# Data on band gap, volume per atom and effective electron mass for crystals that contain oxygen

For 10 crystals that contain oxygen, the band gap, volume per atom and effective electron mass were calculated with PBEsol using VASP and are given below. Compared with measurement, PBEsol generally yields band gaps that are too small.

```
crystal             band gap (eV)  volume per atom (Å³)  electron mass (mₑ)
ZrSi3O8 (P3m1)                4.6                19.953                0.70
MgHf4ZnO10 (Amm2)             4.4                13.127                0.52
Sr3ZrHfSnO9 (Amm2)            3.9                13.756                0.43
ZrGeO4 (C2/m)                 3.6                12.958                0.58
ZrHf2O6 (I4/mmm)              3.5                10.642                0.90
LaMgScO4 (I4mm)               2.7                12.108                0.63
ZrTi2Pb3O9 (Cmmm)             2.0                12.827                0.68
Ba3Sc2O6 (I4/mmm)             2.0                16.605                1.06
PdSeO4 (C2/c)                 1.3                15.809                1.68
CsFeMo2O8 (P-3m1)             0.8                18.616                1.32
```

In most cases, the effective electron mass is smaller where the band gap is larger. ZrSi3O8 departs from this trend: its band gap of 4.6 eV exceeds the 3.6 eV of ZrGeO4, yet its effective electron mass of 0.70 mₑ is larger than the 0.58 mₑ of ZrGeO4. With 4.6 eV, ZrSi3O8 shows the largest band gap. CsFeMo2O8 shows the smallest, with 0.8 eV.